Data for crystals that contain oxygen: static permittivity and minimum optical phonon frequency

Calculations with PBEsol in VASP were performed for 14 crystals that contain oxygen, and the resulting static permittivity and minimum optical phonon frequency are collected in the table below.

```
crystal    structure  static relative permittivity  min. optical phonon at Γ (cm⁻¹)
ZrSO           P-4m2                         17.99                             40.8
NaIO2F2         Cmcm                          8.55                             44.2
ScZnInO4         R3m                         13.57                             79.1
HfSiO4       P-42_1m                         30.94                             86.8
BaO2            Cmcm                          7.67                             91.5
Sr2CaO3        P-3m1                         18.25                             99.2
LiGaSiO4        C2/m                         11.27                            100.9
YAlCO         P6_3mc                         18.59                            101.5
Ba2TaGaO6      Fm-3m                         27.35                            126.1
NaNO2           Imm2                          4.98                            129.0
GaCuO2          R-3m                         10.44                            130.6
NbAlO4      P2_12_12                         47.36                            132.8
YInO3            R32                         14.57                            135.0
TeSO6            R-3                         21.51                            242.3
```

The highest static permittivity in the table is found for NbAlO4 (47.36), the lowest for NaNO2 (4.98). Within this table, the static permittivity gives no clear indication of the minimum optical phonon frequency.